# Crystals that contain molybdenum and their calculated Young's modulus, minimum optical phonon frequency and volume per atom

The table below lists the Young's modulus, minimum optical phonon frequency and volume per atom of 6 crystals that contain molybdenum, all calculated with optB88-vdW in CP2K.

```
crystal    structure  Young's modulus (GPa)  min. optical phonon at Γ (cm⁻¹)  volume per atom (Å³)
WMoTe4         P-6m2                  61.57                            19.39                 27.26
MoTeSe        P6_3mc                  65.72                            20.36                 24.33
WMoTe2Se2      P-6m2                  68.51                            20.14                 24.01
WMo3S8          Imm2                  92.12                            27.20                 18.49
TaVMo           P3m1                 172.97                           155.67                 15.83
NbMoN2         P-6m2                 460.59                           173.43                 10.72
```

- Here the Young's modulus and the volume per atom put the crystals in opposite orders, from the first crystal to the last.
- If we take the 3 crystals that contain tellurium, their Young's modulus averages 65.27 GPa. For the rest of the table the average is 241.89 GPa.
- The Young's modulus is highest for NbMoN2, at 460.59 GPa, and lowest for WMoTe4, at 61.57 GPa.